**Calculated change in volume per atom and distance to the site's neighbours for point defects in crystals that contain silicon**

GPAW was used to calculate change in volume per atom and distance to the site's neighbours at the PBEsol level for 9 point defects in crystals that contain silicon, and the table reports the values obtained.

```
crystal    crystal structure                                             defect  change in volume (%)  mean distance to neighbours (Å)
SiSnC2                  P3m1                          P-doped, cell of 36 atoms                 -0.59                            1.907
Si5Ge2                  Imm2                         As-doped, cell of 28 atoms                 -0.31                            2.432
Si3PbC4                 P3m1                         Fe-doped, cell of 32 atoms                  0.18                            1.905
CoNiMoSi3                R3m                                             25% Fe                  0.21                            2.339
CoSi                   P2_13                         Ni-doped, cell of 32 atoms                  0.22                            2.526
SiGe7                   P3m1                                           14.3% Ga                  0.40                            2.471
ZrSi                    Pnma  6.25% Al, −1.6% biaxial strain in the (001) plane                  0.49                            2.716
V3Si                   Pm-3n                                           12.5% Zn                  0.50                            2.657
WSi2                  I4/mmm      10% Sn, +2% biaxial strain in the (001) plane                  2.05                            2.727
```

On the whole, distance to the site's neighbours follows change in volume per atom. Entries with a larger change in volume per atom mostly show a larger distance to the site's neighbours. Fe-doped Si3PbC4 and P-doped SiSnC2 deviate from this tendency. Fe-doped Si3PbC4 has the larger change in volume per atom of the two (0.18 % against -0.59 %), yet its distance to the site's neighbours is smaller than that of P-doped SiSnC2 (1.905 Å against 1.907 Å). Distance to the site's neighbours ranges from 1.905 Å for Fe-doped Si3PbC4 to 2.727 Å for WSi2 with 10% Sn.